**The band gap, ionisation energy and electron affinity of films with (10-10) faces**

For 10 films with (10-10) faces, the table gives the band gap, ionisation energy and electron affinity as calculated with HSE06@PBE in GPAW. All structures used here had previously been relaxed with PBEsol.

| crystal | crystal structure | film | band gap (eV) | ionisation energy (eV) | electron affinity (eV) |
|---|---|---|---|---|---|
| AlP(10-10) | wurtzite | 6.7 Å | 2.6 | 6.24 | 3.65 |
| BP(10-10) | wurtzite | 5.5 Å | 1.7 | 5.87 | 4.17 |
| CdSe(10-10) | wurtzite | 18.6 Å | 1.7 | 6.20 | 4.46 |
| BaSr2O3(10-10) | P-3m1 | 12.8 Å | 1.8 | 3.72 | 1.90 |
| Ga4BN5(10-10) | – | 14 Å, B at the surface | 3.2 | 6.71 | 3.52 |
| GaN(10-10) | – | 14 Å, Ga at the surface | 2.9 | 6.55 | 3.65 |
| CdHgS2(10-10) | P6_3mc | 7.2 Å | 1.7 | 6.26 | 4.58 |
| Al2GaInO6(10-10) | P-3m1 | 11.0 Å | 3.3 | 7.18 | 3.91 |
| CdTe(10-10) | P3_121 | 13.1 Å | 1.2 | 4.88 | 3.66 |
| CsRbCl2(10-10) | P-3m1 | 12.0 Å | 5.8 | 7.28 | 1.48 |

As a tendency, crystals whose band gap is larger also have a higher ionisation energy. The tendency does not hold for BaSr2O3(10-10) and BP(10-10): the band gap of BaSr2O3(10-10) is larger (1.8 eV against 1.7 eV), but its ionisation energy, 3.72 eV, is lower than that of BP(10-10), 5.87 eV. Averaged over the 3 crystals that contain gallium, the ionisation energy is 6.81 eV, against 5.78 eV for the rest.